Here are 6 crystals of space group Imm2 that contain tungsten with their volume per atom, shear modulus, transverse speed of sound and Poisson's ratio. These values come from PET-MAD-S 1.6 calculations run in UPET.

```
crystal	volume per atom (Å³)	shear modulus (GPa)	transverse speed of sound (km/s)	Poisson's ratio
HfNbW2Mo2	17.563	78.4	2.446	0.3208
HfTiW2Mo2	17.499	78.2	2.503	0.3076
AlW2Mo	15.570	106.5	2.854	0.2829
ScHfV2W2	17.355	62.9	2.386	0.3168
ScHfW2Mo2	18.204	81.5	2.604	0.2885
AlWMo2	15.546	107.0	3.154	0.2755
```

In this set, AlWMo2 has the highest shear modulus, 107.0 GPa, and ScHfV2W2 the lowest, 62.9 GPa. Shear modulus and transverse speed of sound broadly move in the same direction in this set: a higher shear modulus tends to come with a higher transverse speed of sound. For HfNbW2Mo2 and HfTiW2Mo2, the shear modulus is 78.4 GPa and 78.2 GPa, and the transverse speed of sound is 2.446 km/s and 2.503 km/s. Here the crystal with the higher shear modulus has the lower transverse speed of sound, against the tendency.